Using GPAW 26.7.0 at the r2SCAN level, we obtained the band gaps of 9 crystals of space group C2/m, as listed below. All calculations were performed on structures relaxed beforehand with rev-vdW-DF2. Only the mean atomic mass is derived from the formula, not from the calculations.

```
crystal  mean atomic mass (u)  band gap (eV)
SiSeI2                   90.2          0.000
TiMoTe4                 109.0          0.000
CuCl2                    44.8          0.738
FeCl2                    42.2          0.419
Sn2H2O                   51.1          0.582
SiTeI2                  102.4          0.000
SiSI2                    78.5          0.000
Sn2OF2                   58.3          2.685
Sn2H2Se                  63.7          0.651
```

For the 3 entries that contain tin, the mean band gap is 1.306 eV, against 0.193 eV for the others. With few exceptions, the mean atomic mass is lower where the band gap is larger. Exceptions do occur. Sn2OF2 has a larger band gap than FeCl2 (2.685 eV against 0.419 eV), yet its mean atomic mass is higher (58.3 u against 42.2 u).